Density of states near the Fermi level, distance to the site's neighbours and substitution energy computed for indium-doped crystals that contain tin

Calculated values of density of states near the Fermi level, distance to the site's neighbours and substitution energy for 6 indium-doped crystals that contain tin follow. Method: HSE06, program: unnamed code.

```
crystal  crystal structure                      defect  DOS within 0.4 eV of the Fermi level (states/eV per atom)  mean distance to neighbours (Å)  substitution energy (eV)
Ir5Sn7                I4mm  In-doped, cell of 36 atoms                                                        0.3                            2.778                     0.399
IrSn2             fluorite  In-doped, cell of 24 atoms                                                        0.4                            2.787                     0.142
Mo3Sn                Pm-3n  In-doped, cell of 32 atoms                                                        0.5                            2.832                     0.413
Pd5SnP              P4/mmm  In-doped, cell of 28 atoms                                                        0.3                            2.853                    -0.339
RhSn2               I4/mcm  In-doped, cell of 24 atoms                                                        0.3                            3.215                    -0.058
Ag4SnBi              F-43m  In-doped, cell of 24 atoms                                                        0.3                            3.329                    -0.141
```

The substitution energy is highest for In-doped Mo3Sn at 0.413 eV and lowest for In-doped Pd5SnP at -0.339 eV. As a rule, the entries with higher substitution energies also show higher densities of states near the Fermi level. Counterexample: In-doped Ir5Sn7, substitution energy 0.399 eV, density of states near the Fermi level 0.3 states/eV per atom, against In-doped IrSn2, substitution energy 0.142 eV, density of states near the Fermi level 0.4 states/eV per atom. The substitution energy is higher for In-doped Ir5Sn7, the density of states near the Fermi level lower.

Energies are given for neutral defects, with atoms exchanged with the pure elements.